## Films with (010) faces: work function and density of states near the Fermi level

For 11 films with (010) faces, the work function and density of states near the Fermi level listed here come from calculations with optB86b-vdW, carried out in VASP. The structures themselves were not optimized in this step but had already been relaxed with PBE.

```
crystal           crystal structure                     film  work function (eV)  DOS within 0.2 eV of the Fermi level (states/eV per atom)
ZrTiN2(010)                    Pmmn                    6.7 Å                2.78                                                       0.40
Ba3Al2Si2(010)                    –  10 Å, Ba at the surface                2.94                                                       0.74
Ba5LaAl4Si4(010)                  –  10 Å, La at the surface                3.17                                                       0.73
HfMo(010)                      Cmmm                   12.3 Å                4.18                                                       1.03
GeSn(010)                      Fmmm                   10.9 Å                4.35                                                       0.52
TiTaSiGe(010)                    Cm                    7.1 Å                4.44                                                       0.80
InSb(010)                      Pmmn                   15.2 Å                4.44                                                       0.55
Ni2SiGe(010)                 P2_1/m                    3.4 Å                4.67                                                       0.63
TiPtSi2(010)                 Pmc2_1                   13.3 Å                4.89                                                       0.52
TaVP2(010)                     Imm2                    9.9 Å                4.93                                                       0.61
PdSe2(010)                     Pa-3                    9.4 Å                5.02                                                       0.42
```

Of all the crystals listed, PdSe2(010) has the largest work function, namely 5.02 eV, and ZrTiN2(010) the smallest, namely 2.78 eV. The work function and the density of states near the Fermi level show no clear connection in this table.